### A table of distance to the site's neighbours and maximum gap near the Fermi level for point defects in crystals that contain nitrogen

What the table holds is the distance to the site's neighbours and maximum gap near the Fermi level of 9 point defects in crystals that contain nitrogen, and every value comes from an r2SCAN+D3(BJ) calculation run in VASP.

```
crystal   crystal structure                      defect  mean distance to neighbours (Å)  max. gap near the Fermi level (eV)
ZrNCl                  R-3m  Br-doped, cell of 24 atoms                            3.036                               2.019
AgNO2                  Imm2  Hg-doped, cell of 32 atoms                            2.512                               0.948
Al2PN                   R3m  Si-doped, cell of 28 atoms                            2.368                               0.459
HfIN                   R-3m   Y-doped, cell of 24 atoms                            2.322                               1.389
Si3N4                P6_3/m   S-doped, cell of 42 atoms                            2.158                               3.689
CuSeCN                  R3m  As-doped, cell of 32 atoms                            1.868                               1.926
BN                 wurtzite   S-doped, cell of 36 atoms                            1.792                               4.636
H6C6Br3N             P2_1/m   S-doped, cell of 32 atoms                            1.697                               2.410
AlB2PN2                  Cm                     12.5% O                            1.425                               0.885
```

Nothing in the table has a distance to the site's neighbours above that of Br-doped ZrNCl, 3.036 Å, or below that of AlB2PN2 with 12.5% O, 1.425 Å. Knowing the maximum gap near the Fermi level of one of these crystals wouldn't let us guess its distance to the site's neighbours with any confidence.